## Mean nearest-neighbour distance and energy above the bulk for sheets that contain iodine

For 10 sheets that contain iodine, the mean nearest-neighbour distance and energy above the bulk were calculated in UPET 0.3.1 with PET-MAD-S 1.6+D3(BJ). The results are tabulated here.

```
crystal          form  mean nearest-neighbour distance (Å)  energy above the bulk (J/m²)
KYI2F2       2 layers                                 2.63                           0.6
BiIO     single layer                                 2.68                           0.3
CdI2         4 layers                                 2.99                           0.2
ThTe2I2  single layer                                 3.02                           0.2
MgZnI4   single layer                                 2.86                           0.2
BiI3         3 layers                                 3.08                           0.2
PbI2         3 layers                                 3.24                           0.2
BiSbI6   single layer                                 3.04                           0.2
MgPb3I8  single layer                                 3.11                           0.2
LaI3     single layer                                 3.19                           0.2
```

The largest mean nearest-neighbour distance belongs to PbI2, at 3.24 Å. The smallest mean nearest-neighbour distance belongs to KYI2F2, at 2.63 Å. A higher energy above the bulk mostly goes with a smaller mean nearest-neighbour distance in this table.